### Crystals of the CsCl type: Debye temperature and maximum atomic spin moment

Here are 10 crystals of the CsCl type with their Debye temperature and maximum atomic spin moment. These values come from PBE calculations run in VASP.

```
crystal  elastic Debye temperature (K)  max. spin moment of an atom (μB)
MnAu                             218.3                               3.9
HfMn                             306.1                               0.9
FeRh                             394.7                               3.2
GaCo                             397.7                               0.0
MnRh                             414.2                               3.5
FeRu                             433.1                               2.5
MnRu                             463.3                               3.0
FeCo                             488.9                               2.8
MnFe                             509.5                               1.6
MnCo                             521.7                               2.8
```

Debye temperature and maximum atomic spin moment don't seem to be connected in any obvious way here.